The following 9 crystals that contain lutetium were calculated with r2SCAN in VASP, and the table gives their formation energy, band gap, volume per atom and density.

| crystal | formation energy (eV/atom) | band gap (eV) | volume per atom (Å³) | density (g/cm³) |
|---|---|---|---|---|
| LuOs2 (P6_3/mmc) | −0.4314 | 0.0 | 17.3 | 17.8 |
| LuAuSn (P6_3mc) | −0.8208 | 0.0 | 22.7 | 12.0 |
| LuTi2BiO6 (P4/mmm) | −2.6535 | 0.0 | 11.9 | 8.0 |
| LuCuO2 (R-3m) | −2.6031 | 2.7 | 14.6 | 7.7 |
| LuSc2InN4 (P2/m) | −1.5885 | 1.1 | 12.3 | 7.4 |
| LaLuSc2O6 (Pm) | −3.7229 | 3.7 | 13.0 | 6.4 |
| LaLu4Sc3S12 (Pm) | −2.2091 | 2.0 | 22.2 | 5.1 |
| LuScTi2O7 (C2/m) | −3.6144 | 4.2 | 13.7 | 4.7 |
| Cs2LiLuCl6 (Fm-3m) | −2.4319 | 5.8 | 28.2 | 3.9 |

A higher density mostly goes with a smaller band gap in this set. The tendency does not hold for LuCuO2 compared with LuSc2InN4. With a higher density (7.7 g/cm³, against 7.4 g/cm³ for LuSc2InN4), LuCuO2 has a larger band gap, 2.7 eV against 1.1 eV.